# Films that contain strontium: ionisation energy and band gap

Here are 12 films that contain strontium, and for each one we've got the ionisation energy and band gap, computed with HSE06@PBE using GPAW. Before any of this, the crystal structures were relaxed using r2SCAN.

\begin{tabular}{lrrrr}
\hline
crystal & crystal structure & film & ionisation energy (eV) & band gap (eV) \\
\hline
SrZn2N2(11-20) & P-3m1 & 3.6 Å & 3.9 & 1.4 \\
SrGaSiH(11-20) & P3m1 & 8.4 Å & 4.2 & 1.1 \\
SrCaOsH6(110) & F-43m & 7.8 Å & 4.8 & 2.9 \\
SrSnTe2(001) & – & 13 Å, Sn at the surface & 5.0 & 1.1 \\
SrH2(001) & Pnma & 7.2 Å & 5.2 & 4.1 \\
SrS(110) & rock salt & 4.2 Å & 5.3 & 3.5 \\
SrC2(110) & I4/mmm & 11.6 Å & 5.5 & 3.0 \\
Sr2MgWO6(100) & I4/m & 8.2 Å & 6.6 & 3.7 \\
BaSrF4(100) & P4/nmm & 8.4 Å & 8.2 & 7.4 \\
SrWO4(001) & I4\_1/a & 11.8 Å & 8.4 & 6.2 \\
SrCl2(100) & Pnnm & 13.2 Å & 8.5 & 6.4 \\
SrF2(111) & fluorite & 9.9 Å & 9.5 & 8.4 \\
\hline
\end{tabular}

There's a general trend here: the higher the ionisation energy, the larger the band gap, more or less. SrC2(110) and SrH2(001) don't follow the trend. The ionisation energy of SrC2(110) is 5.5 eV, that of SrH2(001) 5.2 eV, yet SrC2(110) has the smaller band gap: 3.0 eV against 4.1 eV.